# A survey of minimum direct gaps in crystals of two elements

Here we compare 14 crystals of two elements in terms of their minimum direct gaps. The values were computed with PBE, using ABINIT. Before these calculations, all structures were relaxed with r2SCAN. The mean atomic mass column needs no calculation, since it is fixed by the formula of each crystal.

```
crystal              mean atomic mass (u)  minimum direct gap (eV)
BN (zinc blende)                    12.41                      8.9
CO2 (P6_422)                        14.67                      6.4
CO2 (P3_221)                        14.67                      6.4
Al2O3 (C2/m)                        20.39                      5.1
Al2O3 (R-3c)                        20.39                      6.3
LiCl (rock salt)                    21.20                      6.4
GeO2 (P3_221)                       34.88                      3.6
Si3Ge (Pmma)                        39.22                      0.6
ZnS (wurtzite)                      48.72                      2.2
K3Sb (P6_3/mmc)                     59.76                      0.5
K2Te (antifluorite)                 68.60                      2.2
InS (Pnnm)                          73.44                      1.8
BaSe (rock salt)                   108.15                      2.2
PbS (P6_3/mmc)                     119.63                      1.4
```

The minimum direct gap and the mean atomic mass broadly run against each other: where the minimum direct gap is larger, the mean atomic mass is usually lower. Compare BaSe with Si3Ge. Although BaSe has the larger minimum direct gap (2.2 eV versus 0.6 eV), its mean atomic mass of 108.15 u is higher than that of Si3Ge, which is 39.22 u. For the 5 crystals that contain oxygen, the minimum direct gap averages 5.6 eV. The other crystals in the table average 2.9 eV. Of the crystals in the table, BN has the largest minimum direct gap, at 8.9 eV, and K3Sb the smallest, at 0.5 eV.